Using UPET with PET-OMat-S, we computed surface energy and mean nearest-neighbour distance for 9 films that contain silver. The values follow.

| crystal | crystal structure | film | surface energy (J/m²) | mean nearest-neighbour distance (Å) |
|---|---|---|---|---|
| Ag4TeSe5(110) | I4/m | 6.2 Å | 0.340 | 2.69 |
| AgAu4(10-11) | R-3m | 5.0 Å | 0.785 | 2.80 |
| ZrAg(100) | P4/nmm | 6.9 Å | 1.531 | 2.91 |
| CuAgAu2Sn2(100) | Immm | 7.9 Å | 0.668 | 2.72 |
| AlAg(11-20) | WC type | 7.4 Å | 0.827 | 2.71 |
| CaAg(100) | Cmcm | 6.2 Å | 0.590 | 3.01 |
| AgPd2Sn2(11-20) | P3m1 | 4.4 Å | 0.731 | 2.74 |
| Li2AlAg(110) | F-43m | 11.0 Å | 0.821 | 2.65 |
| TiAgGe(10-10) | P-62m | 17.5 Å | 1.253 | 2.62 |

Across these crystals, the mean nearest-neighbour distance says little about the surface energy. ZrAg(100) shows the highest surface energy here (1.531 J/m²), while Ag4TeSe5(110) shows the lowest (0.340 J/m²).